Below are 11 crystals of four elements with their density of states near the Fermi level and maximum atomic spin moment. The values come from calculations with r2SCAN, run in VASP. Before these calculations, the structures were relaxed with PBEsol.

\begin{tabular}{lrrr}
\hline
crystal & structure & DOS within 0.2 eV of the Fermi level (states/eV per atom) & max. spin moment of an atom (μB) \\
\hline
LaTiAl2O6 & P-3m1 & 0.34 & 0.9 \\
CaHfFe2O6 & R32 & 0.37 & 3.7 \\
HfRuPb2O6 & I4mm & 0.27 & 1.4 \\
AlCoNiRu & F-43m & 0.70 & 1.5 \\
AlRuBi2O6 & R-3 & 0.40 & 0.8 \\
Ba2VPN4 & P4mm & 0.18 & 1.0 \\
MnCo2Ni4Pd & P-4m2 & 0.81 & 3.5 \\
ScTi2BiO6 & P4/mmm & 0.82 & 0.0 \\
Hf4CrCN4 & R3m & 0.23 & 2.4 \\
Al4CoNiIr2 & P4/mmm & 0.33 & 0.9 \\
MnCoNiPd & Pmm2 & 0.50 & 3.7 \\
\hline
\end{tabular}

There is no clear link between the maximum atomic spin moment and the density of states near the Fermi level here. Among the crystals, 4 contain aluminium. On average, their maximum atomic spin moment is 1.0 μB. The remaining crystals average 2.2 μB.